# Computed maximum shift of a host atom and defect formation energy across point defects in crystals that contain platinum

The following table gathers 9 point defects in crystals that contain platinum, together with their maximum shift of a host atom and defect formation energy as calculated at the MACE-MPA-0+D3(BJ) level in MACE.

| crystal | crystal structure | defect | max. shift of a host atom (Å) | defect formation energy (eV) |
|---|---|---|---|---|
| PtSnSe2S2 | P3m1 | Sn interstitial, cell of 25 atoms | 1.907 | 0.113 |
| TiPtSi | Pnma | Ti-on-Pt antisite, cell of 24 atoms | 0.088 | 1.134 |
| Rb2PtI6 | Fm-3m | I-on-Pt antisite, cell of 36 atoms | 0.376 | 1.611 |
| PtO2 | Pnnm | Pt vacancy, cell of 23 atoms | 0.097 | 1.661 |
| Hf2Pt2SeS7 | Cm | S vacancy (site 3 of 7), cell of 23 atoms | 0.564 | 1.982 |
| HfPtS4 | C2/m | Pt vacancy, cell of 35 atoms | 0.324 | 2.801 |
| TiPtSn | half-Heusler | Ti vacancy, cell of 23 atoms | 0.108 | 3.048 |
| Ti2Pt2SiGe | R3m | Ti-on-Pt antisite (next to 3 Ge, 1 Si and 4 Ti), cell of 24 atoms | 0.037 | 3.543 |
| HfPtSnSe6 | P3m1 | Sn vacancy, cell of 35 atoms | 0.610 | 3.679 |

The maximum shift of a host atom is largest for the Sn interstitial in PtSnSe2S2, at 1.907 Å, and smallest for the Ti-on-Pt antisite in Ti2Pt2SiGe, at 0.037 Å. For this set of crystals, the defect formation energy neither rises nor falls in any recognisable way with the maximum shift of a host atom.

We treat every defect as neutral and compute its energy for atoms exchanged with the pure elements.